Point defects in crystals that contain chromium: density of states near the Fermi level and maximum atomic spin moment from calculation

The density of states near the Fermi level and maximum atomic spin moment shown for these 7 point defects in crystals that contain chromium are calculated values, obtained with r2SCAN in the unnamed plane-wave code. The atomic positions and cell shapes were taken from PBEsol relaxations done beforehand.

```
crystal     crystal structure                                                                                      defect  DOS within 0.4 eV of the Fermi level (states/eV per atom)  max. spin moment of an atom (μB)
CrW3C2N2                 Fmm2  W vacancy (next to 4 C and 2 N), −2.4% biaxial strain in the (001) plane, cell of 23 atoms                                                      0.242                             1.247
CrW2MoN4                   Cm                                                                   C-doped, cell of 24 atoms                                                      0.451                             1.967
V3CrO8                   Cmmm                                                                  Ta-doped, cell of 24 atoms                                                      0.277                             2.191
ZrTi2Cr2N5                R3m                                                                                       20% C                                                      0.225                             2.309
ZrTi3CrN5                I4mm                                                                                    16.7% Sn                                                      0.428                             2.376
CrNiSe2                 P-3m1                                                                   N-doped, cell of 36 atoms                                                      0.351                             2.940
LaCrAsS                P4/nmm                                                                La vacancy, cell of 31 atoms                                                      0.360                             3.150
```

The largest maximum atomic spin moment in the table belongs to the La vacancy in LaCrAsS, at 3.150 μB, and the smallest maximum atomic spin moment to the W vacancy in CrW3C2N2, at 1.247 μB. There is no obvious trend linking density of states near the Fermi level to maximum atomic spin moment among these crystals. A mean maximum atomic spin moment of 1.975 μB for the 4 crystals that contain nitrogen stands against 2.760 μB for all the others.